Values of distance to the site's neighbours and change in volume per atom in point defects in crystals that contain indium

For 8 point defects in crystals that contain indium, the distance to the site's neighbours and change in volume per atom were calculated with PET-MAD-S 1.6 in UPET 0.3.1 and are given below.

| crystal | crystal structure | defect | mean distance to neighbours (Å) | change in volume (%) |
|---|---|---|---|---|
| Al5InAs4P2 | Pmm2 | O-doped, cell of 24 atoms | 2.09 | -4.487 |
| InAlSb2 | P-4m2 | S-doped, cell of 32 atoms | 2.63 | -1.688 |
| AlInSbAs | Pmm2 | Zn-doped, cell of 32 atoms | 2.55 | -0.381 |
| YInN2 | P4/nmm | Si-doped, cell of 32 atoms | 2.19 | -0.090 |
| InAs | I-4m2 | 12.5% Cd, −3% biaxial strain in the (001) plane | 2.59 | -0.081 |
| ScInPdPt | F-43m | Tl-doped, cell of 32 atoms | 2.89 | 0.339 |
| In2SbP | P-4m2 | 6.25% Sn | 2.70 | 0.382 |
| Al2In2As3P | Pm | 12.5% Pb | 2.69 | 0.950 |

The largest change in volume per atom belongs to Al2In2As3P with 12.5% Pb and the smallest change in volume per atom to O-doped Al5InAs4P2. The change in volume per atom follows the distance to the site's neighbours in most cases: a larger distance to the site's neighbours, a larger change in volume per atom.

The trend does not hold for S-doped InAlSb2 compared with Si-doped YInN2. With a distance to the site's neighbours of 2.63 Å against 2.19 Å, S-doped InAlSb2 still has the smaller change in volume per atom, -1.688 % against -0.090 %. A further exception: Tl-doped ScInPdPt has the larger distance to the site's neighbours (2.89 Å against 2.69 Å for Al2In2As3P with 12.5% Pb), yet its change in volume per atom is smaller (0.339 % against 0.950 %). The mean change in volume per atom is -1.401 % for the 4 crystals that contain aluminium and 0.138 % for all others.